We ran PBE calculations in CP2K for 12 crystals that contain chlorine. The table shows the resulting band gaps. The crystal structures were relaxed beforehand, with PBEsol. The mean atomic mass comes straight from the formula. It is not an output of the calculations. With PBE, calculated band gaps usually come out below the measured ones.

```
crystal            mean atomic mass (u)  band gap (eV)
GaCl2 (Pnna)                         47          3.515
Li4BrCl3 (P4/mmm)                    27          3.366
CuH2ClO (Cmcm)                       23          1.157
CuCl (wurtzite)                      49          0.435
CaClF (P4/nmm)                       32          5.630
Cu4BN2Cl (P4/mmm)                    41          0.000
Li2NiCl4 (Cmmm)                      31          1.377
LaCl3 (P6_3/m)                       61          4.514
SrH2CClO3 (C2/m)                     23          3.660
Na2ReCl6 (Fm-3m)                     49          0.840
Cu6ICl5 (Cmmm)                       57          0.000
Cs6BrCl5 (Cmmm)                      88          4.982
```

Split the table in two. The 4 crystals that contain copper have a mean band gap of 0.398 eV. The others have a mean of 3.486 eV. Now compare mean atomic mass and band gap. In this table there is no clear relation between them.